# Maximum gap near the Fermi level, outward shift of the neighbours and maximum shift of a host atom across arsenic vacancies

The table lists 10 arsenic vacancies with their maximum gap near the Fermi level, outward shift of the neighbours and maximum shift of a host atom. I calculated all values with PBE in the unnamed code.

```
crystal    crystal structure                                                defect  max. gap near the Fermi level (eV)  mean outward shift of neighbours (Å)  max. shift of a host atom (Å)
Al2InAs2P               Imm2                          As vacancy, cell of 29 atoms                                0.88                                 −0.17                           0.48
Al3As2P                 Imm2                          As vacancy, cell of 29 atoms                                0.77                                 −0.23                           0.50
Tl3AsSe3                 R3m                          As vacancy, cell of 27 atoms                                0.67                                 −0.75                           2.19
Tl3AsSe2S                 Cm                          As vacancy, cell of 27 atoms                                0.65                                 −0.68                           1.88
Al4SbAs2P              P-42m                          As vacancy, cell of 63 atoms                                0.47                                 −0.28                           0.46
InAs             zinc blende                          As vacancy, cell of 31 atoms                                0.42                                 −0.24                           0.24
GaInAsP                   Cm  As vacancy (next to 3 Ga and 1 In), cell of 35 atoms                                0.36                                 −0.16                           0.81
GaIn4As5                Imm2  As vacancy (next to 1 Ga and 3 In), cell of 29 atoms                                0.27                                 −0.17                           0.65
Al4GaAs4P                R3m            As vacancy (site 2 of 4), cell of 39 atoms                                0.22                                 −0.18                           0.51
In4Sb3As               P-43m                          As vacancy, cell of 31 atoms                                0.20                                  0.05                           0.68
```

For maximum shift of a host atom, the range runs from 0.24 Å for the As vacancy in InAs up to 2.19 Å for the As vacancy in Tl3AsSe3. I find no clear link between the maximum gap near the Fermi level and the maximum shift of a host atom for these crystals.